Below are 8 crystals of space group P3m1 with their elastic constant C44, basal-plane product of resistivity and mean free path and elastic constant C13. All values were calculated with PBEsol using the unnamed plane-wave code.

```
crystal,C44 (GPa),basal-plane product of resistivity and mean free path (×10⁻¹⁶ Ω m²),C13 (GPa)
Zr2NbCN2,207.3,8.9,186.80
Ta3MoC2,128.6,17.6,158.90
TiTaN,118.8,25.2,136.83
AlWAsC,50.5,12.8,105.47
GaNiCu,49.3,8.4,109.54
ZrHfAsC,45.3,10.9,141.20
TaGaN2,40.1,14.6,134.01
InCu2Au,34.5,11.8,99.17
```

The highest elastic constant C44 in the table belongs to Zr2NbCN2 (207.3 GPa), the lowest to InCu2Au (34.5 GPa). Crystals with a higher elastic constant C44 mostly have a higher elastic constant C13 as well. AlWAsC goes against this: its elastic constant C44 is higher than that of ZrHfAsC (50.5 GPa against 45.3 GPa), yet its elastic constant C13 is lower (105.47 GPa against 141.20 GPa). Averaged over the 3 crystals that contain nitrogen, the elastic constant C44 is 122.1 GPa. For the remaining crystals it is 61.6 GPa.